The table lists the shear modulus, longitudinal speed of sound and mean nearest-neighbour distance of 9 crystals of space group P4/mmm that contain molybdenum. All values were calculated with PBEsol in VASP.

```
crystal   shear modulus (GPa)  longitudinal speed of sound (km/s)  mean nearest-neighbour distance (Å)
TiMoN2                 135.88                               8.307                                 2.12
Li5MoP2N                57.32                               7.276                                 2.16
NbMoC2                 200.86                               8.515                                 2.19
Co2AgMo                 79.35                               5.717                                 2.57
PdMoSi2                 35.86                               5.626                                 2.59
TiRu2Mo                111.21                               6.428                                 2.62
Al5CuWMo               109.20                               6.658                                 2.66
TaW2Mo3                133.71                               5.624                                 2.73
TaMo2                  107.81                               5.592                                 2.74
```

Of all entries, TaMo2 has the largest mean nearest-neighbour distance: 2.74 Å. At the other end is TiMoN2, with 2.12 Å. The longitudinal speed of sound and the mean nearest-neighbour distance tend to move in opposite directions. A higher longitudinal speed of sound usually comes with a smaller mean nearest-neighbour distance. Not every pair fits. For Al5CuWMo the longitudinal speed of sound is 6.658 km/s and the mean nearest-neighbour distance is 2.66 Å. For Co2AgMo they are 5.717 km/s and 2.57 Å. The mean nearest-neighbour distance of Al5CuWMo is larger, although its longitudinal speed of sound is higher.